## Worked example: work function and density of states near the Fermi level of films that contain nickel

Below you will find 12 films that contain nickel, together with their work function and density of states near the Fermi level. These numbers were calculated using VASP and RPBE. Note for beginners: the structures were not relaxed with the same method. That step was done beforehand with PBE.

| crystal | crystal structure | film | work function (eV) | DOS within 0.2 eV of the Fermi level (states/eV per atom) |
|---|---|---|---|---|
| HfCoNiSi2(100) | I-4m2 | 7.5 Å | 4.319 | 0.788 |
| NiPd(11-20) | WC type | 8.1 Å | 4.483 | 1.585 |
| LaNiBN(001) | P4/nmm | 14.9 Å | 2.081 | 0.555 |
| Ni2SiGe(110) | Pmm2 | 9.1 Å | 4.526 | 0.289 |
| Ni3Pt(001) | C2/c | 7.3 Å | 4.913 | 1.698 |
| Ni3S2(0001) | R32 | 4.8 Å | 5.146 | 1.285 |
| Ni2WMo2(100) | C2/m | 15.9 Å | 4.085 | 0.861 |
| HfNi2Si2(100) | I4/mmm | 3.8 Å | 4.302 | 0.567 |
| NiPtSi2(100) | Pmn2_1 | 5.3 Å | 4.564 | 0.471 |
| LaNiSi(100) | I4_1md | 10.5 Å | 3.254 | 0.774 |
| CoNiGe2(010) | Pmn2_1 | 16.0 Å | 4.509 | 0.684 |
| TiNiSiGe(100) | Pmn2_1 | 7.7 Å | 4.187 | 0.566 |

Of the crystals in the table, Ni3Pt(001) has the highest density of states near the Fermi level, at 1.698 states/eV per atom, and Ni2SiGe(110) has the lowest, at 0.289 states/eV per atom. In this table, the density of states near the Fermi level and the work function show no clear relation to each other. LaNiBN(001) and TiNiSiGe(100) have nearly the same density of states near the Fermi level (0.555 states/eV per atom and 0.566 states/eV per atom), but their work function differs clearly: 2.081 eV against 4.187 eV. Splitting the table in two is useful here: the 6 crystals that contain silicon average 0.576 states/eV per atom in density of states near the Fermi level, and the others average 1.111 states/eV per atom.